**Crystals that contain calcium: effective electron mass, formation energy and minimum direct gap from calculations**

For 12 crystals that contain calcium we calculated the effective electron mass, formation energy and minimum direct gap with PBE in SIESTA, and the table collects the results. Unlike the other columns, the mean atomic mass is fixed by the formula alone.

| crystal | structure | electron mass (mₑ) | formation energy (eV/atom) | mean atomic mass (u) | minimum direct gap (eV) |
|---|---|---|---|---|---|
| CaZrAl2O6 | I-42m | 1.2 | -3.10 | 28.1 | 2.714 |
| BaCaHfTiO6 | F-43m | 0.6 | -3.27 | 50.0 | 2.418 |
| Na3CaBiSe4 | P-43m | 0.6 | -0.90 | 70.4 | 1.943 |
| Ca2Li2SbAs | P4mm | 0.5 | -0.67 | 48.5 | 1.076 |
| CaMgC4 | Cm | 0.5 | 0.24 | 18.7 | 2.981 |
| CsCa2Nb3O10 | P4/mmm | 0.5 | -2.87 | 40.7 | 2.017 |
| Na2Ca2SbAs | P4mm | 0.5 | -0.75 | 53.8 | 1.117 |
| SrCaTeS | R3m | 0.4 | -2.00 | 71.8 | 2.484 |
| BaCaPI | Pmm2 | 0.4 | -1.26 | 83.8 | 1.073 |
| Ca2HfSnO6 | P4/mmm | 0.3 | -2.68 | 47.3 | 2.875 |
| SrCaSn2O6 | Pmm2 | 0.2 | -2.07 | 46.1 | 1.559 |
| Ca2BiBr | P-6m2 | 0.1 | -1.31 | 92.3 | 0.317 |

If you scan the minimum direct gap column, the top value belongs to CaMgC4 with 2.981 eV and the bottom value to Ca2BiBr with 0.317 eV. In general, a larger minimum direct gap comes with a lower mean atomic mass in this table, with some exceptions. One pair that breaks the pattern is SrCaTeS and Ca2Li2SbAs. The minimum direct gap of SrCaTeS is 2.484 eV and that of Ca2Li2SbAs is 1.076 eV, yet the mean atomic mass of SrCaTeS, 71.8 u, is higher than the 48.5 u of Ca2Li2SbAs. If we split the table, the 5 crystals that contain oxygen average 2.317 eV in minimum direct gap, and the others average 1.570 eV.